Calculated density of states near the Fermi level and maximum shift of a host atom of point defects in crystals that contain selenium

For 13 point defects in crystals that contain selenium, the density of states near the Fermi level and maximum shift of a host atom were calculated with rev-vdW-DF2 using VASP 6.6.1, and the results are collected below.

| crystal | crystal structure | defect | DOS within 0.4 eV of the Fermi level (states/eV per atom) | max. shift of a host atom (Å) |
|---|---|---|---|---|
| VCrTe2Se2 | P-6m2 | Te-on-Cr antisite, cell of 24 atoms | 0.726 | 0.22 |
| Pd2TeSe3 | Pc | Pd vacancy (next to 4 Se and 2 Te), cell of 23 atoms | 0.580 | 0.11 |
| ZrTiSe2S2 | P-3m1 | Se vacancy, cell of 23 atoms | 0.528 | 0.03 |
| PtMoTeSe3 | P3m1 | Te-on-Pt antisite, cell of 24 atoms | 0.441 | 0.20 |
| TaMoTeSe3 | P3m1 | Cu interstitial, cell of 25 atoms | 0.433 | 0.30 |
| PtSeS | P3m1 | Pt vacancy (next to 6 S), cell of 35 atoms | 0.354 | 0.24 |
| PtSe2 | CdI2 type | Pt-on-Se antisite, +2.4% biaxial strain in the (0001) plane, cell of 27 atoms | 0.260 | 0.16 |
| HfMoTeSe3 | P3m1 | O interstitial, cell of 25 atoms | 0.258 | 0.48 |
| TaMoSeS3 | P3m1 | Mo-on-S antisite (site 1 of 3), cell of 24 atoms | 0.241 | 0.16 |
| Pt3Se4S2 | C2/m | Pt-on-S antisite, cell of 27 atoms | 0.238 | 0.51 |
| HfTiSe2S2 | Pm | Se-on-S antisite (next to 2 Hf and 1 Ti), cell of 24 atoms | 0.235 | 0.03 |
| Bi3Sb3Se4S2 | P3m1 | Sb-on-Se antisite (site 2 of 4), cell of 36 atoms | 0.208 | 0.12 |
| PtSnSe4 | P-3m1 | Pt-on-Se antisite (next to 3 Sn), cell of 24 atoms | 0.204 | 0.28 |

No clear trend connects maximum shift of a host atom with density of states near the Fermi level in this set.